Table of ionisation energy and band gap for films with (11-20) faces

The table lists 10 films with (11-20) faces. For each one it gives the ionisation energy and band gap. All values were calculated with rev-vdW-DF2 in CP2K. Structure relaxation was a separate step. It used another method, PBEsol.

| crystal | crystal structure | film | ionisation energy (eV) | band gap (eV) |
|---|---|---|---|---|
| Zn3Hg2S5(11-20) | R3m | 7.8 Å | 5.997 | 1.5 |
| Ga3AlN4(11-20) | P3m1 | 7.9 Å | 5.978 | 1.9 |
| NaTaO3(11-20) | R3c | 5.5 Å | 5.956 | 3.9 |
| Zn3CdHgS5(11-20) | R3m | 5.9 Å | 5.894 | 1.8 |
| Cd2SeS(11-20) | R3m | 6.3 Å | 5.853 | 1.6 |
| MgSnN2(11-20) | P3m1 | 3.4 Å | 5.846 | 1.3 |
| Al2AsP(11-20) | R3m | 11.8 Å | 5.701 | 1.1 |
| CdHgTeSe(11-20) | R3m | 8.9 Å | 5.307 | 0.8 |
| Al3InSb3As(11-20) | R3m | 4.3 Å | 4.356 | 0.9 |
| CaScTlN2(11-20) | R3m | 5.1 Å | 3.927 | 1.1 |

The band gap spans from 0.8 eV for CdHgTeSe(11-20) to 3.9 eV for NaTaO3(11-20). Crystals with a larger band gap tend to have a higher ionisation energy as well. Not all crystals follow it. NaTaO3(11-20) has a larger band gap than Zn3Hg2S5(11-20), 3.9 eV versus 1.5 eV. Its ionisation energy, however, is lower: 5.956 eV versus 5.997 eV.